The table below lists the elastic constant C33 and elastic constant C12 of 9 crystals that contain phosphorus, all calculated with PET-MAD-S 1.6+D3(BJ) in UPET.

<table>
<tr><th>crystal</th><th>structure</th><th>C33 (GPa)</th><th>C12 (GPa)</th></tr>
<tr><td>AlBPN</td><td>P3m1</td><td>384</td><td>73</td></tr>
<tr><td>Al5AsP4</td><td>R3m</td><td>162</td><td>49</td></tr>
<tr><td>YGaP2</td><td>P3m1</td><td>125</td><td>41</td></tr>
<tr><td>Al2InP3</td><td>I-4m2</td><td>112</td><td>32</td></tr>
<tr><td>GaIn5P6</td><td>P-4m2</td><td>99</td><td>30</td></tr>
<tr><td>In2SbP</td><td>P-4m2</td><td>77</td><td>27</td></tr>
<tr><td>CuBiPCl</td><td>P3m1</td><td>58</td><td>26</td></tr>
<tr><td>Li2AgPSe4</td><td>I-42m</td><td>43</td><td>36</td></tr>
<tr><td>HfPI</td><td>P3m1</td><td>39</td><td>17</td></tr>
</table>

Crystals with a higher elastic constant C12 tend to have a higher elastic constant C33 as well. An exception is Li2AgPSe4: its elastic constant C12 (36 GPa) is higher than that of GaIn5P6 (30 GPa), yet its elastic constant C33, 43 GPa, is lower than that of GaIn5P6 (99 GPa). Splitting the table into the 3 crystals that contain aluminium and the rest gives mean values of elastic constant C12 of 51 GPa and 30 GPa, respectively.